## Minimum optical phonon frequency and formation energy for crystals of three elements

Calculations with r2SCAN in VASP 6.6.1 supplied the minimum optical phonon frequency and formation energy shown here for 9 crystals of three elements. Mean atomic mass is not a calculated result but follows from the chemical formula.

| crystal | min. optical phonon at Γ (cm⁻¹) | mean atomic mass (u) | formation energy (eV/atom) |
|---|---|---|---|
| Fe2PtSi (F-43m) | 187.25 | 83.7 | -0.323 |
| TiCo2Ir (P4/mmm) | 167.26 | 89.5 | -0.351 |
| NbAl6W (P4/mmm) | 126.19 | 54.8 | -0.316 |
| LuInN2 (I4_1/amd) | 117.74 | 79.5 | -1.007 |
| Mg3AsP (Pmm2) | 111.06 | 35.8 | -0.726 |
| IrRuSi2 (P4/mmm) | 97.45 | 87.4 | -0.429 |
| MgMoO4 (I4_1/a) | 92.58 | 30.7 | -2.469 |
| Cs2SiF6 (Fm-3m) | 67.61 | 45.3 | -3.430 |
| LaNbO4 (P-4m2) | -238.74 | 49.3 | -3.117 |

- Crystals with a higher minimum optical phonon frequency mostly have a higher formation energy as well, though not without exceptions.
- Consider LuInN2 and IrRuSi2. Although the minimum optical phonon frequency of LuInN2 is higher (117.74 cm⁻¹ against 97.45 cm⁻¹), its formation energy is lower: -1.007 eV/atom against -0.429 eV/atom.
- Fe2PtSi has the highest minimum optical phonon frequency in the table, at 187.25 cm⁻¹, and LaNbO4 the lowest, at -238.74 cm⁻¹.

In this table, a negative frequency stands for an imaginary one. Any such value shows the structure to be unstable as given.